Volume per atom and band gap across crystals of space group Cmmm that contain oxygen

This table gives calculated volume per atom and band gap for 20 crystals of space group Cmmm that contain oxygen. The calculations used PBEsol and were run in SIESTA.

```
crystal     volume per atom (Å³)  band gap (eV)
Nb3WO8                     11.51            0.0
MoSO                       14.04            0.0
WSiO4                       9.39            0.0
Re2MoO9                    14.70            0.0
SrLaCuO4                   12.94            0.0
NbRu3O8                    10.69            0.0
AlSbSe2O2                  17.36            0.0
Cr2MoO9                    13.39            0.0
TiTaO4                     11.07            0.0
TaVO5                      17.09            0.0
Fe2Ni2O                    10.54            0.0
BiSbSeO2                   18.00            0.0
ScWO4                      11.53            0.0
VGeO4                       9.74            0.0
NbSbO4                     13.53            0.6
HfTiSi2O8                   9.64            1.2
MgZnO2                     12.45            2.0
YNbO4                      13.09            2.2
Sr3ZrSn2O9                 13.83            2.2
YTaO4                      13.11            2.6
```

By volume per atom, BiSbSeO2 comes out on top with 18.00 Å³ and WSiO4 at the bottom with 9.39 Å³. Knowing the band gap of a crystal in this table says little about its volume per atom. Averaged over the 3 crystals that contain antimony, the volume per atom is 16.30 Å³. For the others it is 12.28 Å³. A calculation like this says nothing about whether each crystal can be made. A few of them are known only on paper.